## Lattice parameter b and density for a set of crystals of space group P2_1/c that contain selenium

All values in the table are calculated. They cover the lattice parameter b and density of 9 crystals of space group P2_1/c that contain selenium and come from PET-MAD-S 1.6 runs in UPET 0.3.1.

```
crystal	b (Å)	density (g/cm³)
SrPSe3	7.876	4.32
SnPSe3	7.745	4.80
ZrSe2	6.600	5.72
La2Se2O	7.465	6.09
ZrHfSe4	6.609	6.39
HfSe2	6.562	7.89
CoAuSe4	5.886	8.10
TaSeN	5.661	10.31
IrSnSe	6.371	10.61
```

- The lattice parameter b ranges from 5.661 Å for TaSeN to 7.876 Å for SrPSe3.
- In most cases a crystal with a higher density has a smaller lattice parameter b.
- The tendency does not hold for La2Se2O against ZrSe2: the density is higher for La2Se2O (6.09 g/cm³ against 5.72 g/cm³), whereas its lattice parameter b is larger (7.465 Å against 6.600 Å).